The following density, Grüneisen parameter and Poisson's ratio values were obtained from Quantum ESPRESSO calculations with PBEsol. The set comprised 6 crystals of space group Immm.

```
crystal	density (g/cm³)	Grüneisen parameter at 300 K	Poisson's ratio
InTe	6.96	2.38	0.28
NiCu2	9.44	1.97	0.33
RbO	3.91	1.43	0.33
SiGe3O8	5.73	1.24	0.25
Hf3SiO8	8.59	1.11	0.30
SiSn3O8	6.41	1.05	0.31
```

The highest density in the table belonged to NiCu2, at 9.44 g/cm³, and the lowest to RbO, at 3.91 g/cm³. The data showed no consistent trend between the Grüneisen parameter and the density.